Listed below are the calculated band gap, volume per atom and density of 17 crystals that contain magnesium. The calculations were done with HSE06 in VASP. No calculation is needed for the mean atomic mass, which follows from the formula.

\begin{tabular}{lrrrrr}
\hline
crystal & structure & band gap (eV) & volume per atom (Å³) & density (g/cm³) & mean atomic mass (u) \\
\hline
Mg5TeSe3S & Cm & 2.4 & 20.90 & 4.1 & 52 \\
MgHg2Te3 & P3m1 & 0.6 & 34.82 & 6.4 & 135 \\
MgS & NiAs type & 4.4 & 17.55 & 2.7 & 28 \\
Mg5CdO6 & P-6m2 & 3.3 & 11.96 & 3.8 & 27 \\
Mg4ZnCdO6 & P-3m1 & 3.9 & 9.99 & 5.1 & 31 \\
MgNbVO6 & Cm & 4.1 & 11.69 & 4.2 & 29 \\
Mg2C3 & Pnnm & 2.4 & 12.52 & 2.2 & 17 \\
LiMgAs & half-Heusler & 2.0 & 19.46 & 3.0 & 35 \\
Mg3SbN & Pm-3m & 1.4 & 16.32 & 4.2 & 42 \\
Mg3ZnSe2S2 & Cmm2 & 3.5 & 23.63 & 3.2 & 45 \\
MgC2 & P4\_2/mnm & 3.8 & 12.70 & 2.1 & 16 \\
Mg4ZnHgO6 & P-3m1 & 2.6 & 10.16 & 6.3 & 38 \\
Ca3Mg5C16 & Fmmm & 3.3 & 14.54 & 2.1 & 18 \\
MgAg2SnTe4 & Aem2 & 0.8 & 33.75 & 5.3 & 109 \\
Mg4CdSe3S2 & I-4m2 & 3.0 & 25.25 & 3.4 & 51 \\
MgZnS2 & R-3m & 3.0 & 23.02 & 2.8 & 38 \\
MgCdGe & half-Heusler & 0.0 & 22.24 & 5.2 & 70 \\
\hline
\end{tabular}

In most cases, a larger band gap goes together with a lower mean atomic mass. The trend does not hold for Mg3ZnSe2S2 and Mg2C3. Although Mg3ZnSe2S2 has the larger band gap of the two (3.5 eV against 2.4 eV), its mean atomic mass is higher than that of Mg2C3 (45 u against 17 u). The comparison of Mg4CdSe3S2 with LiMgAs gives a further counterexample. The band gap is larger for Mg4CdSe3S2 (3.0 eV) than for LiMgAs (2.0 eV), while the mean atomic mass is higher for Mg4CdSe3S2 (51 u) than for LiMgAs (35 u). The band gap is largest for MgS (4.4 eV) and smallest for MgCdGe (0.0 eV).

It should be kept in mind that such calculations cannot tell whether every one of these crystals can actually be made. Some are known only on paper.